Table of computed mean nearest-neighbour distance and density for crystals of four elements

This table gives calculated values of the mean nearest-neighbour distance and density for 8 crystals of four elements. The calculations used r2SCANh and were carried out in the unnamed code. The mean atomic mass requires no calculation of the crystal, since it is fixed by the chemical formula.

| crystal | mean atomic mass (u) | mean nearest-neighbour distance (Å) | density (g/cm³) |
|---|---|---|---|
| AlB2SbP2 (P3m1) | 38.7 | 2.13 | 3.85 |
| AlB2SbAs2 (P3m1) | 53.4 | 2.21 | 4.88 |
| CuAgSi4P6 (Cm) | 39.1 | 2.25 | 3.50 |
| InSb2BrO4 (P4/mmm) | 62.8 | 2.32 | 6.65 |
| InBi2BrO4 (P4/mmm) | 84.6 | 2.38 | 8.39 |
| ScGa2InSe6 (Imm2) | 77.3 | 2.53 | 5.13 |
| TaCuAg2Te4 (P-42m) | 121.3 | 2.64 | 6.49 |
| AlGaIn2Te4 (I-42m) | 104.6 | 2.82 | 5.60 |

The values of the mean nearest-neighbour distance span the interval between 2.13 Å, found for AlB2SbP2, and 2.82 Å, found for AlGaIn2Te4. As a rule, though with some deviations, the crystals whose mean nearest-neighbour distance is larger are also those whose mean atomic mass is higher. One deviation concerns CuAgSi4P6 and AlB2SbAs2. The mean nearest-neighbour distance is larger for CuAgSi4P6, at 2.25 Å against 2.21 Å, but the mean atomic mass of CuAgSi4P6, 39.1 u, is lower than that of AlB2SbAs2, 53.4 u.